Films that contain cadmium compared by minimum direct gap and electron affinity

Using PySCF 2.15.1 and the LDA method, we computed the minimum direct gap and electron affinity for 7 films that contain cadmium, and the table gathers them in one place. Before these calculations, each structure was relaxed with another method, PBEsol.

```
crystal	crystal structure	film	minimum direct gap (eV)	electron affinity (eV)
CdHgS2(100)	Pmn2_1	4.2 Å	1.905	4.14
CdTe(10-10)	wurtzite	11.9 Å	1.254	3.88
CdSe(110)	zinc blende	10.8 Å	1.141	4.61
CdHgTeS(11-20)	R3m	6.6 Å	0.968	4.46
CdS(11-20)	NiAs type	11.5 Å	0.960	5.37
Cd2SnPb2S5(11-20)	R3m	6.0 Å	0.310	4.64
Cd2SeS(110)	–	8 Å, S at the surface	0.270	5.21
```

Of all the crystals in the table, CdHgS2(100) has the largest minimum direct gap, at 1.905 eV, and Cd2SeS(110) has the smallest, at 0.270 eV. As a rule of thumb, the minimum direct gap runs against the electron affinity here. A crystal whose electron affinity is larger mostly has a minimum direct gap that is smaller.

Compare CdHgS2(100) and CdTe(10-10): the electron affinity is larger for CdHgS2(100) (4.14 eV, against 3.88 eV), while the minimum direct gap is larger (1.905 eV, against 1.254 eV). Compare CdSe(110) and Cd2SnPb2S5(11-20). Their electron affinity hardly differs, at 4.61 eV and 4.64 eV, while their minimum direct gap is clearly apart, at 1.141 eV and 0.310 eV.